Films with (11-20) faces: minimum direct gap, mean nearest-neighbour distance and surface energy

The table below holds minimum direct gap, mean nearest-neighbour distance and surface energy for 13 films with (11-20) faces. All values were calculated with PBEsol using the unnamed plane-wave code.

\begin{tabular}{lrrrrr}
\hline
crystal & crystal structure & film & minimum direct gap (eV) & mean nearest-neighbour distance (Å) & surface energy (J/m²) \\
\hline
K4ZnP2(11-20) & R-3m & 13.9 Å & 0.54 & 2.760 & 0.3 \\
ZnInAsSe(11-20) & R3m & 4.2 Å & 1.85 & 2.436 & 0.4 \\
Cd5SeS4(11-20) & R3m & 8.3 Å & 1.59 & 2.480 & 0.4 \\
ZnTe(11-20) & P6\_422 & 9.2 Å & 0.59 & 2.598 & 0.4 \\
In5Sb2P3(11-20) & R3m & 4.3 Å & 1.59 & 2.576 & 0.4 \\
GaInSb2(11-20) & R3m & 8.9 Å & 0.87 & 2.687 & 0.5 \\
GaAgBrN(11-20) & R3m & 6.6 Å & 0.98 & 2.115 & 0.5 \\
In2S3(11-20) & R-3c & 6.6 Å & 0.84 & 2.500 & 0.5 \\
Ga2AsP(11-20) & P3m1 & 7.8 Å & 1.74 & 2.348 & 0.7 \\
MgCN2(11-20) & P6\_3/mmc & 4.9 Å & 2.85 & 1.436 & 0.8 \\
La2O3(11-20) & P-3m1 & 9.8 Å & 2.78 & 2.321 & 1.1 \\
LiNbO3(11-20) & R3c & 7.7 Å & 2.92 & 1.876 & 1.2 \\
Mg3ZnO4(11-20) & R-3m & 7.5 Å & 1.36 & 2.033 & 2.1 \\
\hline
\end{tabular}

Crystals with a larger minimum direct gap mostly have a smaller mean nearest-neighbour distance. Exception: ZnInAsSe(11-20) has the larger minimum direct gap (1.85 eV vs 1.36 eV for Mg3ZnO4(11-20)), but its mean nearest-neighbour distance is larger (2.436 Å vs 2.033 Å). Cd5SeS4(11-20) against GaAgBrN(11-20) is a further case. The minimum direct gap of Cd5SeS4(11-20) is larger (1.59 eV against 0.98 eV), while its mean nearest-neighbour distance, at 2.480 Å, is larger than the 2.115 Å found for GaAgBrN(11-20).